For 6 films with (001) faces we now have electron affinity and minimum direct gap, calculated at the PBE level in CP2K. They are all in the table. Before these calculations, all structures had been relaxed with r2SCAN.

\begin{tabular}{lrrrr}
\hline
crystal & crystal structure & film & electron affinity (eV) & minimum direct gap (eV) \\
\hline
Ag2CO3(001) & P2\_1/m & 14.8 Å & 5.50 & 0.86 \\
CsI3(001) & Pnma & 5.2 Å & 3.74 & 2.06 \\
MgC2(001) & I4/mmm & 14.1 Å & 4.69 & 2.47 \\
HfO2(001) & Pnma & 13.0 Å & 4.16 & 3.97 \\
RbCl(001) & rock salt & 10.0 Å & 1.21 & 4.79 \\
NaBF4(001) & Cmcm & 6.9 Å & 1.39 & 8.13 \\
\hline
\end{tabular}

Roughly speaking, minimum direct gap runs against electron affinity: a larger electron affinity mostly goes with a smaller minimum direct gap. MgC2(001) and CsI3(001) don't fit this. The electron affinity of MgC2(001) is larger (4.69 eV vs. 3.74 eV), but its minimum direct gap of 2.47 eV is larger than the 2.06 eV of CsI3(001). Ag2CO3(001) comes out with the largest electron affinity, 5.50 eV. The smallest electron affinity belongs to RbCl(001), at 1.21 eV.